### Crystals that contain cadmium: formation energy, mean nearest-neighbour distance and effective electron mass

This brief covers 7 crystals that contain cadmium. Their formation energy, mean nearest-neighbour distance and effective electron mass were calculated with PBEsol, run in the unnamed plane-wave code. The mean atomic mass column follows directly from each formula and was not calculated.

```
crystal,structure,mean atomic mass (u),formation energy (eV/atom),mean nearest-neighbour distance (Å),electron mass (mₑ)
MgZnCd2Te4,Amm2,103.1,-0.49,2.713,0.086
Zn4Cd8Te4Se3S5,P1,86.2,-0.53,2.497,0.087
Zn2CdHgS4,Pm,71.5,-0.59,2.370,0.101
AlInCd2O5,P6_3/mmc,49.6,-1.71,2.040,0.175
MgZn3Cd2O6,Cm,45.1,-1.48,1.995,0.113
MgZn2CdO4,Amm2,41.4,-1.60,1.985,0.175
Li2CdSiO4,Pmn2_1,27.3,-2.24,1.786,0.413
```

- Values of effective electron mass range from 0.086 mₑ for MgZnCd2Te4 to 0.413 mₑ for Li2CdSiO4.
- As a tendency, a larger effective electron mass goes with a lower formation energy.
- The 4 crystals that contain oxygen have a mean effective electron mass of 0.219 mₑ, against 0.091 mₑ for the others.